What follows is a table of 9 crystals of space group P2_13. The density and volume per atom in it were calculated at the r2SCAN level with the unnamed plane-wave code. The mean atomic mass is listed for reference. It is fixed by the composition, not computed.

| crystal | density (g/cm³) | mean atomic mass (u) | volume per atom (Å³) |
|---|---|---|---|
| N | 0.9 | 14.01 | 24.5 |
| SiO2 | 2.2 | 20.03 | 14.9 |
| AlPt | 12.7 | 111.03 | 14.5 |
| RuSi | 8.2 | 64.58 | 13.0 |
| AlCu4 | 7.7 | 56.23 | 12.2 |
| MnSi | 5.8 | 41.51 | 11.8 |
| NiSi | 6.5 | 43.39 | 11.1 |
| FeSi | 6.4 | 41.97 | 10.9 |
| CoSi | 6.9 | 43.51 | 10.5 |

The density ranges from 0.9 g/cm³ for N up to 12.7 g/cm³ for AlPt. Ranking by density or by mean atomic mass gives the same sequence, without a single swap.